A table of elastic constant C44, minimum optical phonon frequency and elastic constant C11 for crystals of four elements

The following table collects elastic constant C44, minimum optical phonon frequency and elastic constant C11 for 11 crystals of four elements. These are calculated values, obtained with MACE-MPA-0 using MACE.

| crystal | structure | C44 (GPa) | min. optical phonon at Γ (cm⁻¹) | C11 (GPa) |
|---|---|---|---|---|
| Ba2NaBrO6 | Fm-3m | 41.61 | 112.81 | 119.48 |
| BaZrAl2O6 | P4/mmm | 125.82 | −215.29 | 286.40 |
| Sr2ZrHfO6 | P4mm | 36.08 | 40.43 | 300.78 |
| AgPt2BiO4 | I4/mmm | 24.09 | 24.59 | 170.00 |
| AlInBiAs | P3m1 | 12.45 | 39.20 | 46.82 |
| Ca2LiOsO6 | Fm-3m | 43.68 | −199.50 | 137.46 |
| RbHf2InO6 | P4/mmm | 45.41 | −51.43 | 249.43 |
| ZrHfTiS6 | P3m1 | 26.96 | 35.52 | 254.44 |
| GeSnPb7C7 | P3m1 | 5.12 | 13.34 | 123.65 |
| Zr2NbSiC4 | P3m1 | 26.14 | 62.33 | 202.81 |
| HfTa2NbC4 | R3m | 232.75 | 87.81 | 609.37 |

For these crystals the minimum optical phonon frequency does not follow the elastic constant C44 in any clear way. The minimum optical phonon frequency of Ba2NaBrO6, 112.81 cm⁻¹, is the highest in the table, while that of BaZrAl2O6, −215.29 cm⁻¹, is the lowest. In the table of phonon frequencies, a negative value stands for an imaginary frequency. An imaginary frequency means that the structure is not stable in this form.